# Shear modulus and elastic constant C12 computed for a set of crystals of space group P6_3/mmc

Below are the calculated shear modulus and elastic constant C12 of 10 crystals of space group P6_3/mmc. The calculations used MACE-MPA-0 as implemented in MACE 0.3.16.

| crystal | shear modulus (GPa) | C12 (GPa) |
|---|---|---|
| SrLiSn | 18.9 | 16.2 |
| Li9Pb4 | 11.3 | 22.3 |
| Na2InSn | 3.9 | 28.7 |
| GdAlHg | 42.8 | 40.7 |
| Zr2InB | 44.6 | 67.0 |
| LuAuO2 | 42.5 | 75.3 |
| VCoP2 | 94.5 | 159.1 |
| YAlOs3Si | 66.4 | 160.1 |
| VB2 | 195.4 | 177.1 |
| NbMnC2 | 114.4 | 210.9 |

Of all the entries, VB2 reaches the highest shear modulus and Na2InSn the lowest, with 195.4 GPa and 3.9 GPa respectively. As a rule, though not without exceptions, the elastic constant C12 is higher for crystals whose shear modulus is higher. A departure from this pattern is seen for SrLiSn and Na2InSn. Their shear moduli are 18.9 GPa and 3.9 GPa, so SrLiSn has the higher shear modulus, but the elastic constants C12 are 16.2 GPa and 28.7 GPa, so the elastic constant C12 of SrLiSn is lower.